Computed minimum direct gaps in crystals of three elements

For 17 crystals of three elements I calculated the minimum direct gaps with PBEsol+U, using VASP. The results are in the table. The geometries came from an earlier relaxation with PBE. The mean atomic mass was derived from the formula rather than from the runs.

<table>
<tr><th>crystal</th><th>structure</th><th>minimum direct gap (eV)</th><th>mean atomic mass (u)</th></tr>
<tr><td>TiSiO4</td><td>Cmmm</td><td>1.53</td><td>23</td></tr>
<tr><td>W2MoO9</td><td>P-3m1</td><td>0.58</td><td>51</td></tr>
<tr><td>InI3O9</td><td>P6_3</td><td>3.03</td><td>49</td></tr>
<tr><td>W2MoO9</td><td>P4/mmm</td><td>0.71</td><td>51</td></tr>
<tr><td>TiSiO4</td><td>C2</td><td>4.14</td><td>23</td></tr>
<tr><td>CdTiO3</td><td>R-3</td><td>3.07</td><td>42</td></tr>
<tr><td>GaBO3</td><td>R-3c</td><td>3.74</td><td>26</td></tr>
<tr><td>SiGeO4</td><td>C2</td><td>4.29</td><td>27</td></tr>
<tr><td>ZrTiO4</td><td>P2_1/m</td><td>3.38</td><td>34</td></tr>
<tr><td>YScO3</td><td>cubic perovskite</td><td>2.32</td><td>36</td></tr>
<tr><td>FeSbAs</td><td>Pmn2_1</td><td>1.01</td><td>84</td></tr>
<tr><td>TiSe2O6</td><td>P2_1/c</td><td>2.93</td><td>34</td></tr>
<tr><td>TiSnO4</td><td>I-4m2</td><td>2.98</td><td>38</td></tr>
<tr><td>HfSn3O8</td><td>P2/m</td><td>1.32</td><td>55</td></tr>
<tr><td>ScBO3</td><td>R-3c</td><td>4.11</td><td>21</td></tr>
<tr><td>YAlO3</td><td>cubic perovskite</td><td>3.36</td><td>33</td></tr>
<tr><td>TiMnO3</td><td>R-3</td><td>2.68</td><td>30</td></tr>
</table>

SiGeO4 had the largest minimum direct gap in the table (4.29 eV), and W2MoO9 (P-3m1) had the smallest minimum direct gap (0.58 eV). There was a general tendency for a larger minimum direct gap to go with a lower mean atomic mass. CdTiO3 and TiSiO4 (Cmmm) did not fit this. The minimum direct gap of CdTiO3 was larger (3.07 eV against 1.53 eV), but its mean atomic mass was higher, 42 u against 23 u.